### Computed density, mean nearest-neighbour distance and minimum direct gap of crystals of three elements

Here are 11 crystals of three elements with their density, mean nearest-neighbour distance and minimum direct gap. None of these numbers were measured. They come from r2SCAN calculations run in VASP 6.6.1.

| crystal | structure | density (g/cm³) | mean nearest-neighbour distance (Å) | minimum direct gap (eV) |
|---|---|---|---|---|
| LiSbTe2 | P-3m1 | 5.6 | 3.047 | 1.06 |
| In2TeSe | Fmmm | 5.8 | 2.901 | 0.20 |
| Al4SbAs3 | R3m | 3.9 | 2.480 | 1.20 |
| Si2Ge3Sn | I-4m2 | 4.6 | 2.458 | 0.44 |
| Al4GaP5 | Imm2 | 2.7 | 2.367 | 1.95 |
| YSc5N6 | P-3m1 | 4.6 | 2.281 | 1.20 |
| B3BiAs2 | P3m1 | 6.8 | 2.105 | 0.79 |
| LuTaO4 | R-3m | 10.5 | 2.098 | 3.40 |
| MgZn4O5 | Imm2 | 5.1 | 1.969 | 1.55 |
| Li5NbO5 | C2/m | 3.3 | 1.955 | 3.67 |
| Mg2SiO4 | I-42d | 3.0 | 1.732 | 5.32 |

LiSbTe2 has the largest mean nearest-neighbour distance in the table, at 3.047 Å. Mg2SiO4 has the smallest, at 1.732 Å. As a rule, the minimum direct gap goes down as the mean nearest-neighbour distance goes up. It is a tendency, not a law. Al4SbAs3 and B3BiAs2 go against the trend. The mean nearest-neighbour distance is 2.480 Å for Al4SbAs3 and 2.105 Å for B3BiAs2. But the minimum direct gap is 1.20 eV for Al4SbAs3 and 0.79 eV for B3BiAs2, so it is larger for Al4SbAs3. MgZn4O5 and Li5NbO5 nearly match in mean nearest-neighbour distance (1.969 Å and 1.955 Å). Their minimum direct gap values, 1.55 eV and 3.67 eV, are far apart.